Calculated values of density, mean nearest-neighbour distance and band gap across crystals that contain magnesium

For 7 crystals that contain magnesium, the density, mean nearest-neighbour distance and band gap were calculated with HSE06 using VASP 6.6.1, and the results are collected in the table below. The mean atomic mass in the table is not a calculated result but follows directly from the chemical formula.

| crystal | structure | mean atomic mass (u) | density (g/cm³) | mean nearest-neighbour distance (Å) | band gap (eV) |
|---|---|---|---|---|---|
| MgAg2SnTe4 | Ama2 | 109 | 5.35 | 2.77 | 0.8 |
| MgIn2SnAs4 | I-42m | 84 | 4.99 | 2.62 | 0.9 |
| Mg2AlAgSe4 | I-42m | 62 | 4.06 | 2.47 | 2.9 |
| Mg4SeO3 | Pm-3m | 28 | 3.73 | 2.32 | 4.7 |
| MgBe2P2 | P-3m1 | 21 | 2.45 | 2.29 | 1.3 |
| KMgF3 | cubic perovskite | 24 | 3.12 | 2.17 | 9.5 |
| MgZn2O3 | P-3m1 | 34 | 5.83 | 2.12 | 3.7 |

KMgF3 tops the table for band gap with 9.5 eV, while MgAg2SnTe4 comes last with 0.8 eV. On the whole, the band gap tends to fall as the mean nearest-neighbour distance rises. Mg2AlAgSe4 and MgBe2P2 go against this tendency. Mg2AlAgSe4 has the larger mean nearest-neighbour distance (2.47 Å against 2.29 Å), yet its band gap is larger (2.9 eV against 1.3 eV).